Table of minimum direct gaps for crystals of three elements

This table gives calculated minimum direct gaps for 9 crystals of three elements. The method is HSE06, and the program is the unnamed code. The geometries are those obtained by relaxing each crystal with r2SCAN. The mean atomic mass in the table follows from the formula alone and needs no calculation.

| crystal | structure | mean atomic mass (u) | minimum direct gap (eV) |
|---|---|---|---|
| ZrPtSn | half-Heusler | 135.0 | 2.163 |
| HfSnSe4 | Imma | 102.2 | 0.316 |
| ZnPbO3 | R-3 | 64.1 | 1.394 |
| WTeO6 | R-3 | 50.9 | 3.841 |
| BaSrO4 | Cmmm | 48.2 | 4.228 |
| Al2AsP | P3m1 | 40.0 | 2.975 |
| ZrTiO4 | C2/m | 33.8 | 5.109 |
| TiGeO4 | Pmn2_1 | 30.7 | 3.315 |
| ScVO4 | I4_1/amd | 26.6 | 4.163 |

In general, the minimum direct gap is smaller where the mean atomic mass is higher, though not in every case. BaSrO4 and TiGeO4 go against the tendency. With 48.2 u against 30.7 u, the mean atomic mass of BaSrO4 is higher, while its minimum direct gap, 4.228 eV, is larger than that of TiGeO4, 3.315 eV.